The values in this table come from CHGNet 0.3.0 calculations in the chgnet package and cover the mean nearest-neighbour distance and surface energy of 12 films with (001) faces that contain silicon.

```json
[
  {"crystal": "Si(001)", "crystal structure": "I4_1/amd", "film": "6.6 Å", "mean nearest-neighbour distance (Å)": 2.4265, "surface energy (J/m²)": 0.41},
  {"crystal": "BaPtSi(001)", "crystal structure": "P2_13", "film": "13.3 Å", "mean nearest-neighbour distance (Å)": 2.6460, "surface energy (J/m²)": 0.48},
  {"crystal": "NiSi(001)", "crystal structure": "P2_13", "film": "6.8 Å", "mean nearest-neighbour distance (Å)": 2.2971, "surface energy (J/m²)": 0.63},
  {"crystal": "TaSi2(001)", "crystal structure": "I4/mmm", "film": "16.3 Å", "mean nearest-neighbour distance (Å)": 2.6375, "surface energy (J/m²)": 0.66},
  {"crystal": "HfSiO4(001)", "crystal structure": "I4_1/a", "film": "10.5 Å", "mean nearest-neighbour distance (Å)": 1.7394, "surface energy (J/m²)": 0.68},
  {"crystal": "MgSiO3(001)", "crystal structure": "Pnma", "film": "9.7 Å", "mean nearest-neighbour distance (Å)": 1.8281, "surface energy (J/m²)": 0.96},
  {"crystal": "TiSi2(001)", "crystal structure": "Fddd", "film": "10.6 Å", "mean nearest-neighbour distance (Å)": 2.5372, "surface energy (J/m²)": 0.97},
  {"crystal": "CoSi(001)", "crystal structure": "P2_13", "film": "4.4 Å", "mean nearest-neighbour distance (Å)": 2.2761, "surface energy (J/m²)": 1.06},
  {"crystal": "Co2SiGe(001)", "crystal structure": "P2_1", "film": "9.0 Å", "mean nearest-neighbour distance (Å)": 2.3100, "surface energy (J/m²)": 1.13},
  {"crystal": "HfSi(001)", "crystal structure": "Pnma", "film": "5.2 Å", "mean nearest-neighbour distance (Å)": 2.5411, "surface energy (J/m²)": 1.42},
  {"crystal": "TiSi(001)", "crystal structure": "Pnma", "film": "10.0 Å", "mean nearest-neighbour distance (Å)": 2.4579, "surface energy (J/m²)": 1.47},
  {"crystal": "Co2Si(001)", "crystal structure": "Pnma", "film": "3.5 Å", "mean nearest-neighbour distance (Å)": 2.3111, "surface energy (J/m²)": 1.96}
]
```

We find no clear link between the surface energy and the mean nearest-neighbour distance in this set. For MgSiO3(001) and TiSi2(001), the mean nearest-neighbour distance differs clearly (1.8281 Å and 2.5372 Å), although the surface energy is nearly the same (0.96 J/m² and 0.97 J/m²). Co2Si(001) has the highest surface energy in the table, at 1.96 J/m², and Si(001) the lowest, at 0.41 J/m².